Calculations with LDA (VWN) in FLEUR provide the effective hole mass, effective electron mass and band gap of the 9 crystals with the zinc-blende structure gathered in the table below. It should be said that the structures were not relaxed in these calculations but had been relaxed beforehand with PBEsol. Of the quantities in the table, only the mean atomic mass is not a calculated result, being given by the formula of each crystal.

```json
[
  {"crystal": "TiC", "hole mass (mₑ)": 0.9, "electron mass (mₑ)": 0.552, "mean atomic mass (u)": 29.9, "band gap (eV)": 0.335},
  {"crystal": "AlP", "hole mass (mₑ)": 0.3, "electron mass (mₑ)": 0.318, "mean atomic mass (u)": 29.0, "band gap (eV)": 1.461},
  {"crystal": "BP", "hole mass (mₑ)": 0.3, "electron mass (mₑ)": 0.310, "mean atomic mass (u)": 20.9, "band gap (eV)": 1.175},
  {"crystal": "GaP", "hole mass (mₑ)": 0.2, "electron mass (mₑ)": 0.304, "mean atomic mass (u)": 50.3, "band gap (eV)": 1.439},
  {"crystal": "SiC", "hole mass (mₑ)": 0.5, "electron mass (mₑ)": 0.298, "mean atomic mass (u)": 20.0, "band gap (eV)": 1.319},
  {"crystal": "BAs", "hole mass (mₑ)": 0.2, "electron mass (mₑ)": 0.294, "mean atomic mass (u)": 42.9, "band gap (eV)": 1.135},
  {"crystal": "ZnO", "hole mass (mₑ)": 0.4, "electron mass (mₑ)": 0.122, "mean atomic mass (u)": 40.7, "band gap (eV)": 0.644},
  {"crystal": "SnC", "hole mass (mₑ)": 0.2, "electron mass (mₑ)": 0.084, "mean atomic mass (u)": 65.4, "band gap (eV)": 0.818},
  {"crystal": "ZnSe", "hole mass (mₑ)": 0.2, "electron mass (mₑ)": 0.083, "mean atomic mass (u)": 72.2, "band gap (eV)": 1.107}
]
```

A tendency can be seen between the two properties, in that a higher mean atomic mass usually comes with a smaller effective electron mass. The tendency does not hold everywhere. Compared with SiC, TiC has the higher mean atomic mass (29.9 u against 20.0 u) but an effective electron mass that is larger, 0.552 mₑ against 0.298 mₑ. The effective electron masses range from 0.083 mₑ for ZnSe up to 0.552 mₑ for TiC.

Band gaps calculated with LDA (VWN) are usually smaller than measured ones.